Elastic constant C11, elastic constant C13 and density, calculated for crystals that contain cadmium

Using PET-MAD-S 1.6 in UPET 0.3.1, the elastic constant C11, elastic constant C13 and density were calculated for 13 crystals that contain cadmium, and the results are tabulated below.

```
crystal    structure  C11 (GPa)  C13 (GPa)  density (g/cm³)
Rb2CdI4       I4/mmm      28.97        7.0            4.091
K4Cd2CS2      P4/mmm      31.82       14.0            3.142
CdGePbS4         I-4      44.70       16.2            4.354
CdSnPbTe3       P3m1      60.85       31.8            7.145
Cd4TeSe2S       P3m1      68.42       33.4            5.418
ZnCdTe2        P-4m2      70.26       34.8            5.668
Cd3Hg5S8        P3m1      75.29       42.6            6.409
CaCd3Si       P4/nmm      75.52       36.2            5.893
CdAg4Sb2        R-3m      81.74       43.5            8.579
Zn3CdAu4        R-3m      82.80       91.5           13.472
RbYCdN2        P-4m2      99.16       11.0            4.409
CdHgC2N4        R-3m     101.74       76.9            5.995
CsCd4AsN2     P4/mmm     107.58       15.9            6.359
```

As a tendency, a higher elastic constant C13 goes with a higher density. Compare Cd4TeSe2S with CsCd4AsN2: the elastic constant C13 is 33.4 GPa against 15.9 GPa, so higher for Cd4TeSe2S, while the density of Cd4TeSe2S is lower, 5.418 g/cm³ against 6.359 g/cm³. Zn3CdAu4 has the highest elastic constant C13 (91.5 GPa), while Rb2CdI4 has the lowest elastic constant C13 (7.0 GPa).